# Point defects in crystals that contain germanium compared by change in volume per atom and distance to the site's neighbours

The table lists the change in volume per atom and distance to the site's neighbours of 7 point defects in crystals that contain germanium. All values were calculated with PET-OMat-S in UPET.

| crystal | crystal structure | defect | change in volume (%) | mean distance to neighbours (Å) |
|---|---|---|---|---|
| BaGe2PbO6 | P4/mmm | 12.5% Al | -0.65 | 1.9959 |
| Si3Ge5 | P3m1 | 20% P | -3.37 | 2.3458 |
| Ge8Pb3C | Pm | 12.5% P | -2.49 | 2.4283 |
| Si2GeSnC2 | P3m1 | 25% Bi | 4.43 | 2.5935 |
| V3Ge | Pm-3n | 25% As | -0.39 | 2.6508 |
| GeSn | P3m1 | In-doped, cell of 24 atoms | -0.42 | 2.7547 |
| Ni3PdSi2Ge2 | Pm | 25% Bi | 6.35 | 2.7970 |

Distance to the site's neighbours and change in volume per atom mostly rise together. A larger distance to the site's neighbours usually comes with a larger change in volume per atom. In-doped GeSn and Si2GeSnC2 with 25% Bi go against this trend. The distance to the site's neighbours of In-doped GeSn is larger (2.7547 Å against 2.5935 Å). Yet its change in volume per atom is smaller: -0.42 % against 4.43 %. Ni3PdSi2Ge2 with 25% Bi has the largest distance to the site's neighbours, 2.7970 Å. BaGe2PbO6 with 12.5% Al has the smallest distance to the site's neighbours, 1.9959 Å.